Calculated data: density of states near the Fermi level and substitution energy of 10 point defects in crystals that contain tin. Method: PBEsol. Program: VASP.

```
crystal     crystal structure                      defect  DOS within 0.4 eV of the Fermi level (states/eV per atom)  substitution energy (eV)
Si3Ge4Sn                  R3m  In-doped, cell of 32 atoms                                                      0.087                     0.178
Cd2SnSeS2                I4mm  Ga-doped, cell of 30 atoms                                                      0.120                    -0.118
Ge3Sn2                     Cm  As-doped, cell of 30 atoms                                                      0.134                     0.313
MgSnAs2                   R3m  Te-doped, cell of 28 atoms                                                      0.139                    -0.458
Si3Ge3SnC                Pmm2  In-doped, cell of 32 atoms                                                      0.157                    -0.196
Sn                   P6_3/mmc  As-doped, cell of 36 atoms                                                      0.212                     0.464
MgCu4Sn                 F-43m  Pd-doped, cell of 24 atoms                                                      0.257                    -0.463
NbSnS2               P6_3/mmc  In-doped, cell of 32 atoms                                                      0.360                     0.050
La3Co4Sn13              Pm-3n  Al-doped, cell of 40 atoms                                                      0.416                     0.417
ZrNi4Sn                 F-43m  Sb-doped, cell of 24 atoms                                                      0.858                     0.294
```

The density of states near the Fermi level does not follow the substitution energy in any clear way in these data. The highest density of states near the Fermi level is that of Sb-doped ZrNi4Sn, at 0.858 states/eV per atom. The lowest density of states near the Fermi level is that of In-doped Si3Ge4Sn, at 0.087 states/eV per atom. Mean density of states near the Fermi level: 0.126 states/eV per atom for the 3 crystals that contain germanium, 0.337 states/eV per atom for the rest.

All defects are neutral. Energies refer to exchange of atoms with the pure elements.